Listed below are 10 films that contain ruthenium with their surface energy and mean nearest-neighbour distance. All values were computed with SevenNet-l3i5 using SevenNet.

| crystal | crystal structure | film | surface energy (J/m²) | mean nearest-neighbour distance (Å) |
|---|---|---|---|---|
| PtRu2(010) | Immm | 5.7 Å | 2.475 | 2.6742 |
| GaRu3(0001) | P6_3/mmc | 6.5 Å | 1.971 | 2.6588 |
| RuMo(11-20) | WC type | 8.3 Å | 2.645 | 2.6175 |
| Co2Ru(0001) | CdI2 type | 6.1 Å | 3.931 | 2.5966 |
| ScRu(110) | CsCl type | 4.5 Å | 1.432 | 2.5242 |
| LaRu2Si2(101) | I4/mmm | 11.7 Å | 1.908 | 2.5119 |
| Al2CuRu(110) | P4/mmm | 4.3 Å | 1.571 | 2.5033 |
| CoRu(11-20) | R-3m | 7.7 Å | 2.561 | 2.4695 |
| IrRu(11-20) | R-3m | 4.0 Å | 3.001 | 2.4573 |
| RuO2(100) | rutile | 8.9 Å | 1.417 | 1.9319 |

Of the crystals listed, PtRu2(010) has the largest mean nearest-neighbour distance (2.6742 Å) and RuO2(100) the smallest (1.9319 Å). Within this set, the mean nearest-neighbour distance gives no useful indication of the surface energy.